Crystals of four elements: minimum direct gap, mean nearest-neighbour distance, density and effective electron mass

For each of 11 crystals of four elements, the table gives the minimum direct gap, mean nearest-neighbour distance, density and effective electron mass as calculated with PBE in CP2K.

```
crystal             minimum direct gap (eV)  mean nearest-neighbour distance (Å)  density (g/cm³)  electron mass (mₑ)
Cs2LiPb3I9 (P-3m1)                      1.4                               3.4242            4.276               0.175
MgPb2SeS2 (I4/mmm)                      1.2                               2.7379            6.310               0.242
Cd6TeSe3S2 (C2)                         0.5                               2.6331            5.144               0.063
AlIn2As2P (I-4m2)                       0.4                               2.5471            4.563               0.034
Al3Ga2Sb2As3 (Cm)                       0.4                               2.5348            4.351               0.048
Lu2ScAlO6 (P-6m2)                       2.8                               2.0173            6.871               0.868
HfGe2SnO8 (Cmmm)                        1.3                               1.9646            6.966               0.247
NbPb2AsO6 (Amm2)                        1.9                               1.9564            6.992               0.504
Sc2InBN4 (Cm)                           0.7                               1.7929            3.928               0.284
Si4SN4O (Cm)                            4.9                               1.7497            2.822               0.763
SiGeN2O (Cc)                            3.6                               1.7028            3.654               0.428
```

Values of mean nearest-neighbour distance range from 1.7028 Å for SiGeN2O to 3.4242 Å for Cs2LiPb3I9. Where the effective electron mass is larger, the mean nearest-neighbour distance is mostly smaller.

Cs2LiPb3I9 and AlIn2As2P run against this: Cs2LiPb3I9 has the larger effective electron mass (0.175 mₑ against 0.034 mₑ), yet its mean nearest-neighbour distance is larger, 3.4242 Å against 2.5471 Å. A further exception is MgPb2SeS2 against Al3Ga2Sb2As3. MgPb2SeS2 has the larger effective electron mass (0.242 mₑ against 0.048 mₑ), yet its mean nearest-neighbour distance, at 2.7379 Å, is larger than the 2.5348 Å of Al3Ga2Sb2As3.